For 7 films with (110) faces, the table reports the ionisation energy, minimum direct gap and electron affinity, computed at the rSCAN level in VASP 6.6.1. The geometries used here were obtained from an earlier relaxation with PBE.

| crystal | crystal structure | film | ionisation energy (eV) | minimum direct gap (eV) | electron affinity (eV) |
|---|---|---|---|---|---|
| C(110) | diamond | 12.6 Å, H-capped | 3.117 | 2.441 | 0.7 |
| CsI(110) | CsCl type | 16.5 Å | 5.230 | 3.944 | 1.3 |
| Na2BrF(110) | P4/mmm | 8.4 Å | 6.936 | 5.163 | 1.8 |
| MgTe(110) | zinc blende | 6.9 Å | 5.980 | 2.691 | 3.3 |
| Ba2Te3(110) | I4_1md | 9.4 Å | 4.609 | 1.168 | 3.5 |
| CdS(110) | zinc blende | 12.6 Å | 6.332 | 1.858 | 4.5 |
| AlSb(110) | zinc blende | 6.6 Å | 5.169 | 0.638 | 5.0 |

- The minimum direct gap ranges from 0.638 eV for AlSb(110) to 5.163 eV for Na2BrF(110).
- A larger minimum direct gap goes, for most of the crystals, with a smaller electron affinity.
- Na2BrF(110) and C(110) run against the tendency: with a minimum direct gap of 5.163 eV against 2.441 eV, Na2BrF(110) has the larger minimum direct gap, whereas its electron affinity, 1.8 eV against 0.7 eV, is larger.